This table lists the elastic constant C44, shear modulus and minimum optical phonon frequency of 8 crystals that contain aluminium. We calculate all values with PET-MAD-S 1.6 in UPET 0.3.1.

```
crystal    structure  C44 (GPa)  shear modulus (GPa)  min. optical phonon at Γ (cm⁻¹)
AlGa4Sb5       I-4m2         36                27.53                            45.19
Sc2Zr2Al3     P6/mmm         52                57.03                           129.45
TiAl2Rh         P3m1         56                63.26                            91.03
Al3Mo2        I4/mmm         82                67.44                           144.39
Al2CuIr       P4/mmm        117                83.38                           118.24
ScAl2GaN4      P-42m        127                89.07                           219.48
Al6PN5          P3m1         89                90.89                            94.45
AlGaSeO6     P-42_1m        139               134.91                           151.80
```

The minimum optical phonon frequency ranges from 45.19 cm⁻¹ for AlGa4Sb5 to 219.48 cm⁻¹ for ScAl2GaN4. In most cases, a crystal whose minimum optical phonon frequency is higher also has a higher elastic constant C44. Compare Sc2Zr2Al3 with Al6PN5: Sc2Zr2Al3 has a higher minimum optical phonon frequency (129.45 cm⁻¹ against 94.45 cm⁻¹), and still its elastic constant C44 is lower (52 GPa against 89 GPa).